**Computed elastic constant C11, lattice parameter c and elastic constant C13 of crystals of space group P4/nmm that contain nitrogen**

The table lists 14 crystals of space group P4/nmm that contain nitrogen with their elastic constant C11, lattice parameter c and elastic constant C13. We calculated these values with PBEsol, using VASP 6.6.1. These calculations do not show whether all of these crystals can be made. Some exist only on paper.

| crystal | C11 (GPa) | c (Å) | C13 (GPa) |
|---|---|---|---|
| TaWN | 611 | 7.81 | 209.9 |
| VRuN | 570 | 7.76 | 215.1 |
| TaRuN | 555 | 7.87 | 195.4 |
| TaNbN | 466 | 7.91 | 188.1 |
| TiWN | 451 | 7.71 | 163.2 |
| HfTaN | 380 | 8.91 | 155.4 |
| ScInN2 | 374 | 9.14 | 130.4 |
| YScN2 | 368 | 9.31 | 89.0 |
| HfNbN | 346 | 7.78 | 147.8 |
| LaVBN | 224 | 8.38 | 82.0 |
| BaHfN2 | 176 | 8.31 | 78.3 |
| SrZnNF | 150 | 8.37 | 52.4 |
| CaHfN2 | 146 | 8.10 | 94.4 |
| LaMgBN | 143 | 8.42 | 40.4 |

We observe a positive trend between the elastic constant C13 and the elastic constant C11. Exceptions may occur. An exception appears for CaHfN2 and LaVBN. Their elastic constants C13 are 94.4 GPa and 82.0 GPa, so the elastic constant C13 of CaHfN2 is higher. Their elastic constants C11 are 146 GPa and 224 GPa, so the elastic constant C11 of CaHfN2 is lower. Among these crystals, the elastic constant C13 is highest for VRuN (215.1 GPa). It is lowest for LaMgBN (40.4 GPa).